This table holds calculated substitution energy, change in volume per atom and distance to the site's neighbours for 19 point defects in crystals that contain bismuth. I ran the calculations in VASP at the PBEsol level.

| crystal | crystal structure | defect | substitution energy (eV) | change in volume (%) | mean distance to neighbours (Å) |
|---|---|---|---|---|---|
| In3BiO6 | R3 | Ce-doped, cell of 30 atoms | -3.70 | 2.770 | 2.3035 |
| RuBiO3 | R3c | Sn-doped, cell of 30 atoms | -0.38 | -1.300 | 2.2890 |
| CuBi | NiAs type | Mg-doped, cell of 32 atoms | -0.34 | -1.132 | 2.7902 |
| Na3Bi | Fm-3m | Sb-doped, cell of 32 atoms | -0.12 | -0.653 | 3.2498 |
| Nb6BiSb | Pm-3 | Si-doped, cell of 32 atoms | -0.12 | -1.068 | 2.8638 |
| BiSb3 | R3m | Sn-doped, cell of 28 atoms | -0.06 | -0.014 | 3.0984 |
| BiFeO3 | R3c | Sn-doped, cell of 30 atoms | -0.05 | -0.801 | 2.1422 |
| PtBi2 | P31m | Ge-doped, cell of 27 atoms | 0.24 | -0.710 | 2.5282 |
| Au2Bi | cubic Laves | Sb-doped, cell of 24 atoms | 0.34 | -0.361 | 3.3137 |
| AgBiTe2 | R-3m | Sb-doped, cell of 28 atoms | 0.59 | -0.586 | 2.9931 |
| AlBiO3 | R3c | Ti-doped, cell of 40 atoms | 0.77 | 1.500 | 1.9905 |
| BaSrBi6 | P4/mmm | Lu-doped, cell of 32 atoms | 0.83 | -1.349 | 3.4304 |
| GdYPt2Bi2 | R3m | Sr-doped, cell of 24 atoms | 1.14 | 1.588 | 3.0110 |
| ScAlBi2O6 | R-3 | Pb-doped, cell of 40 atoms | 1.20 | -0.255 | 2.4672 |
| BiVO4 | I4_1/a | As-doped, cell of 24 atoms | 1.39 | -0.080 | 2.4850 |
| K3BiO3 | P2_13 | Pb-doped, cell of 28 atoms | 1.52 | 0.047 | 2.1114 |
| LiBiCl6 | R-3 | Ni-doped, cell of 32 atoms | 1.73 | -1.918 | 2.3029 |
| Ba2Bi2Se3O2 | C2/m | P-doped, cell of 27 atoms | 2.31 | -0.942 | 2.7220 |
| Bi2SO2 | I4/mmm | P-doped, cell of 25 atoms | 5.44 | 4.864 | 2.5831 |

The distance to the site's neighbours of Lu-doped BaSrBi6, 3.4304 Å, is the largest in the table, and that of Ti-doped AlBiO3, 1.9905 Å, is the smallest. The distance to the site's neighbours and the change in volume per atom do not appear to be related in any clear way here. The 9 crystals that contain oxygen have a mean distance to the site's neighbours of 2.3438 Å, the others one of 2.9581 Å. The change in volume per atom of Ce-doped In3BiO6 is 2.770 % and that of Sn-doped RuBiO3 is -1.300 %, although the distance to the site's neighbours of the two hardly differs (2.3035 Å and 2.2890 Å).

The defects are neutral, and their energies are for atoms exchanged with the pure elements.